Mean nearest-neighbour distance and formation energy calculated for crystals of space group P3m1 that contain carbon

For 13 crystals of space group P3m1 that contain carbon, the mean nearest-neighbour distance and formation energy were obtained from PBEsol calculations carried out in VASP, and the results are compiled below. Unlike the other quantities, the mean atomic mass is fixed by the chemical formula and requires no calculation.

```
crystal,mean nearest-neighbour distance (Å),formation energy (eV/atom),mean atomic mass (u)
Hf2Mo2CN3,2.2047,-0.8209,75.36
Ti3Ta3Si2C4,2.2294,-0.7837,65.89
HfTa4NbC6,2.2263,-0.7377,88.94
TiNbC,2.1343,-0.6000,50.93
Ta2VMoC2,2.1119,-0.4919,88.80
TaVMoC3,2.1386,-0.3534,60.65
Hf2Si3C5,1.9521,-0.1066,50.13
HfNbSi2C4,1.9507,0.0536,46.95
Si3Ge2C,2.1464,0.3182,40.25
Si3Ge3PbC,2.2527,0.3293,65.17
TaSi3SnC3,1.9961,0.3910,52.49
Si7C9,1.7598,0.4561,19.04
Ge5C3,2.0348,0.4792,49.90
```

A higher mean atomic mass is generally accompanied by a lower formation energy, although the trend is not strict. This tendency is not followed by Si3Ge3PbC and TiNbC. Although the mean atomic mass of Si3Ge3PbC is higher (65.17 u against 50.93 u), its formation energy of 0.3293 eV/atom is higher than the -0.6000 eV/atom of TiNbC. The upper end of the formation energy range is occupied by Ge5C3 (0.4792 eV/atom) and the lower end by Hf2Mo2CN3 (-0.8209 eV/atom). Averaged over the 3 crystals that contain germanium, the formation energy amounts to 0.3756 eV/atom. The average over the rest of the table is -0.2994 eV/atom. Similar mean atomic masses are obtained for Hf2Si3C5 and Ge5C3 (50.13 u against 49.90 u), whereas their formation energies are clearly distinct (-0.1066 eV/atom against 0.4792 eV/atom).